## Band gap and formation energy of crystals of space group I-4m2 that contain selenium

The table below lists the band gap and formation energy of 7 crystals of space group I-4m2 that contain selenium, as calculated with PBE in VASP 6.6.1. Unlike the other columns, the mean atomic mass is obtained from the formula alone and not from the calculations.

```
crystal,band gap (eV),formation energy (eV/atom),mean atomic mass (u)
HfTiSe4,0.0,-1.0314,90.4
Hg5TeSe2S2,0.0,-0.1487,135.3
Hg5Te3Se2,0.0,-0.1681,154.4
InGeBiSe4,0.0,-0.2511,101.8
CdHg4Se5,0.0,-0.2850,131.0
GeBiSbSe4,0.0,-0.1905,102.8
Mg4CdSe5,1.9,-1.1261,60.4
```

- Crystals with a higher formation energy tend, on the whole, to have a higher mean atomic mass as well.
- An exception is Hg5TeSe2S2 compared with Hg5Te3Se2: its formation energy is higher, −0.1487 eV/atom against −0.1681 eV/atom, yet its mean atomic mass, 135.3 u, is lower than the 154.4 u of Hg5Te3Se2.
- The 3 crystals that contain mercury have a mean formation energy of −0.2006 eV/atom, against −0.6498 eV/atom for the remaining entries.
- With −0.1487 eV/atom, Hg5TeSe2S2 shows the highest formation energy of the set, while Mg4CdSe5, with −1.1261 eV/atom, shows the lowest.

Calculations of this kind do not establish whether all of these crystals can be made, and some of them exist only on paper.